Comparison of band gap and mean nearest-neighbour distance across crystals that contain cadmium

For 16 crystals that contain cadmium, we calculated the band gap and mean nearest-neighbour distance with AM05 in VASP 6.6.1, and the results are collected below. The column for mean atomic mass is derived from the formula alone and is not a calculated result.

| crystal | structure | band gap (eV) | mean atomic mass (u) | mean nearest-neighbour distance (Å) |
|---|---|---|---|---|
| CdTe | NiAs type | 0.0 | 120.0 | 3.0214 |
| CdTe | rock salt | 0.0 | 120.0 | 3.0081 |
| Cd3Te2Se | P3m1 | 0.3 | 111.9 | 2.7331 |
| CdPb2SeS2 | P3m1 | 0.6 | 111.7 | 2.8588 |
| CdPbS2 | C2/m | 0.6 | 95.9 | 2.6970 |
| CdPbS2 | R-3m | 0.8 | 95.9 | 2.7865 |
| CdSe | rock salt | 0.0 | 95.7 | 2.8231 |
| SrCd2As2 | P-3m1 | 0.2 | 92.5 | 2.8034 |
| YTlCdN2 | Pmm2 | 0.0 | 86.7 | 2.4386 |
| Cd3Sn3B2C2 | P-6m2 | 0.0 | 73.9 | 2.3034 |
| CdS | rock salt | 0.2 | 72.2 | 2.7087 |
| In2CdS4 | spinel | 1.2 | 67.2 | 2.5602 |
| RbYCdN2 | P-4m2 | 0.2 | 63.0 | 2.4740 |
| CdZnS2 | R3m | 1.4 | 60.5 | 2.3786 |
| Ga2CdS4 | I-4 | 2.3 | 54.3 | 2.3205 |
| MgZn3Cd2O6 | P31m | 0.7 | 45.1 | 1.9999 |

The mean nearest-neighbour distance is largest for CdTe (NiAs type) and smallest for MgZn3Cd2O6, at 3.0214 Å and 1.9999 Å respectively. Broadly speaking, crystals whose mean atomic mass is higher mostly have a larger mean nearest-neighbour distance too. One exception is Cd3Te2Se against CdSe: Cd3Te2Se has the higher mean atomic mass (111.9 u against 95.7 u), yet its mean nearest-neighbour distance is smaller, at 2.7331 Å compared with 2.8231 Å. Cd3Sn3B2C2 and RbYCdN2 go against the tendency as well. With 73.9 u, Cd3Sn3B2C2 has the higher mean atomic mass (the figure for RbYCdN2 is 63.0 u), but at 2.3034 Å its mean nearest-neighbour distance is smaller than that of RbYCdN2, 2.4740 Å. Replacing one element by the one below it in its group gives the series CdS 2.7087 Å, CdSe 2.8231 Å, CdTe (rock salt) 3.0081 Å, and the mean nearest-neighbour distance rises each time.